### Computed density of states near the Fermi level, net spin moment per atom and degree of spin polarisation near the Fermi level in crystals of space group P-3m1

For this exercise I calculated the density of states near the Fermi level, net spin moment per atom and degree of spin polarisation near the Fermi level of 10 crystals of space group P-3m1 with LDA (VWN), running FLEUR, and collected the results in the table below. The crystal structures come from an earlier relaxation with PBEsol. The mean atomic mass in the table is not a result of the calculations. It follows from the formula alone.

```
crystal   DOS within 0.2 eV of the Fermi level (states/eV per atom)  net moment per atom (μB)  degree of spin polarisation (%)  mean atomic mass (u)
Ti2CrN3                                                       0.525                     0.304                            19.45                 31.63
ZrCrN2                                                        0.449                     0.554                            33.42                 42.81
CoCu                                                          0.634                     0.768                            45.40                 61.24
SrMn2As2                                                      0.780                     0.889                             1.11                 69.47
FeCoPd                                                        0.975                     1.541                            59.45                 73.73
CoNiPd                                                        1.265                     0.886                            70.53                 74.68
Ta2CrC3                                                       0.501                     0.244                            34.15                 74.99
CoCuPd                                                        0.954                     0.612                            61.64                 76.30
CaMn2Sb2                                                      1.150                     1.133                            38.03                 78.69
CoIr                                                          1.006                     0.774                             1.84                125.58
```

Of all entries, FeCoPd has the largest net spin moment per atom, at 1.541 μB, and Ta2CrC3 the smallest, at 0.244 μB. A larger net spin moment per atom tends to come with a higher density of states near the Fermi level here, although the pattern is not strict. Among the exceptions I count FeCoPd and CoNiPd. Here the crystal with the larger net spin moment per atom, FeCoPd (1.541 μB against 0.886 μB), has the lower density of states near the Fermi level (0.975 states/eV per atom against 1.265 states/eV per atom).